Below are the calculated formation energy, density and volume per atom of 9 crystals that contain magnesium. The calculations used PBE as implemented in GPAW 26.7.0. The mean atomic mass depends only on the formula of a crystal and is therefore not part of the calculated results.

```
crystal,formation energy (eV/atom),density (g/cm³),volume per atom (Å³),mean atomic mass (u)
Mg5ZnO6 (C2/m),-2.4524,4.0,9.706,23.57
Mg2HfTiO6 (R3m),-2.7049,4.7,13.171,37.10
RbMg2AgF6 (P4/mmm),-2.8426,4.4,13.363,35.59
MgHg2N2 (P-3m1),0.6288,10.3,14.665,90.70
MgAl10In (C2/m),0.0500,3.2,17.836,34.08
MgCuSn (half-Heusler),-0.1857,5.6,20.273,68.85
MgRuSb2 (R3m),0.2618,6.1,25.105,92.22
MgCdGe2As4 (I-4),-0.1866,4.7,25.844,72.71
BaMgCd4Sb4 (P2/m),-0.3201,6.0,30.283,109.83
```

Of all the entries, MgHg2N2 reaches the highest density and MgAl10In the lowest, with 10.3 g/cm³ and 3.2 g/cm³ respectively. Crystals with a higher mean atomic mass tend to have a higher density as well, though not in every case. A departure from this pattern is seen for BaMgCd4Sb4 and MgHg2N2. Their mean atomic masses are 109.83 u and 90.70 u, so BaMgCd4Sb4 has the higher mean atomic mass, but the densities are 6.0 g/cm³ and 10.3 g/cm³, so the density of BaMgCd4Sb4 is lower. Each atom in BaMgCd4Sb4 occupies more volume than in MgHg2N2, 30.283 Å³ against 14.665 Å³. Since density is the mean atomic mass divided by this volume, the larger volume makes BaMgCd4Sb4 the less dense of the two despite its heavier atoms. For MgHg2N2 and MgRuSb2, the mean atomic mass is nearly equal (90.70 u against 92.22 u), whereas the density differs markedly (10.3 g/cm³ against 6.1 g/cm³). Whether every crystal considered here can be made is not something these calculations can establish, and some exist only on paper.